We used Elk 10.4.9 with LDA to calculate the densities of states near the Fermi level of 12 crystals that contain niobium. The table shows what came out. The structures we used were relaxed beforehand with a different method, r2SCAN. We did not need any calculation for the mean atomic mass, because it comes straight from the formula.

| crystal | structure | DOS within 0.2 eV of the Fermi level (states/eV per atom) | mean atomic mass (u) |
|---|---|---|---|
| Ta4NbN5 | P-6m2 | 0.043 | 88.67 |
| NbN | WC type | 0.129 | 53.46 |
| Zr2Nb2CN3 | R-3m | 0.357 | 52.79 |
| Hf2NbMoN4 | P-6m2 | 0.424 | 75.23 |
| NbAlCuRu | Pmmm | 0.521 | 71.13 |
| Nb3C2 | P-3m1 | 0.562 | 60.55 |
| NbNi3 | Pmmn | 0.653 | 67.25 |
| TaNbW2 | P2/m | 0.688 | 160.38 |
| NbCo2Ir | P4/mmm | 0.842 | 100.75 |
| Nb6AuPt | Pm-3 | 1.212 | 118.69 |
| Ta3Nb5 | Pmmm | 1.477 | 125.92 |
| TaNb3 | Fm-3m | 1.498 | 114.92 |

- The density of states near the Fermi level ranges from 0.043 states/eV per atom for Ta4NbN5 up to 1.498 states/eV per atom for TaNb3.
- Crystals with a higher mean atomic mass mostly also have a higher density of states near the Fermi level.
- Ta4NbN5 and Nb3C2 depart from this pattern. The mean atomic mass is higher for Ta4NbN5 (88.67 u) than for Nb3C2 (60.55 u), yet the density of states near the Fermi level of Ta4NbN5, at 0.043 states/eV per atom, is lower than the 0.562 states/eV per atom found for Nb3C2.
- TaNbW2 and TaNb3 also break the pattern: TaNbW2 has the higher mean atomic mass (160.38 u against 114.92 u), yet its density of states near the Fermi level of 0.688 states/eV per atom is lower than the 1.498 states/eV per atom of TaNb3.
- For the 4 crystals in the table that contain nitrogen, the mean density of states near the Fermi level comes to 0.238 states/eV per atom. For all the others it is 0.932 states/eV per atom.